## Table of substitution energy and gap between filled and empty levels for chromium-doped crystals

This step of the workflow collects the substitution energy and gap between filled and empty levels of 7 chromium-doped crystals, each calculated with PBEsol using VASP 6.6.1.

```
crystal	crystal structure	defect	substitution energy (eV)	gap between filled and empty levels (eV)
MnMoO4	P2/c	Cr-doped, cell of 24 atoms	0.32	0.00
Sr2MnO4	I4/mmm	Cr-doped, cell of 28 atoms	-0.36	0.00
HfTiNi2O6	R3	Cr-doped, cell of 40 atoms	-2.20	0.00
WMoO6	P4mm	Cr-doped, cell of 32 atoms	2.44	0.02
Si2SnN4	Pm	Cr-doped, cell of 28 atoms	2.98	0.21
Ca2Mn3O8	C2/m	Cr-doped, cell of 26 atoms	-0.45	0.33
MgMn4O6	P-1	Cr-doped, cell of 33 atoms	-0.23	0.37
```

For these crystals, the gap between filled and empty levels does not follow the substitution energy in any clear way.